### Calculated minimum direct gaps of crystals with the cubic perovskite structure

For 9 crystals with the cubic perovskite structure, this entry gives minimum direct gaps as obtained from PBEsol calculations in CP2K. All structures were first relaxed with r2SCAN. Unlike the other columns, the mean atomic mass requires no calculation beyond the formula.

```
crystal  minimum direct gap (eV)  mean atomic mass (u)
SrHfO3                       4.1                    63
CaHfO3                       4.1                    53
CaZrO3                       3.6                    36
CaSnO3                       2.5                    41
NaNbO3                       2.4                    33
HfPbO3                       2.4                    87
CaTiO3                       2.3                    27
BaTiO3                       1.8                    47
PbTiO3                       1.4                    61
```

Down one group of the periodic table, with only one element changed, the minimum direct gap rises at each step: CaTiO3 2.3 eV, CaZrO3 3.6 eV, CaHfO3 4.1 eV. The minimum direct gap gives little guide to the mean atomic mass here.